### The formation energy and lattice parameter a of crystals of the NiAs type

Using r2SCAN+rVV10 in VASP, I worked out the formation energy and lattice parameter a for 16 crystals of the NiAs type, and these calculated values make up the table below.

```
crystal  formation energy (eV/atom)  a (Å)
TaN                           -1.16  2.902
BeS                           -0.73  3.293
ZnSe                          -0.52  3.768
NiS                           -0.44  3.403
NiAs                          -0.31  3.594
NiSe                          -0.29  3.644
NiTe                          -0.18  3.979
GeS                           -0.12  3.704
TcN                           -0.09  2.786
NiBi                           0.00  4.104
HgTe                           0.00  4.225
GeTe                           0.04  4.132
InN                            0.15  3.253
BN                             0.43  2.491
SiGe                           0.45  3.742
BS                             0.87  3.040
```

The lattice parameter a and the formation energy do not appear to be related in any obvious way here.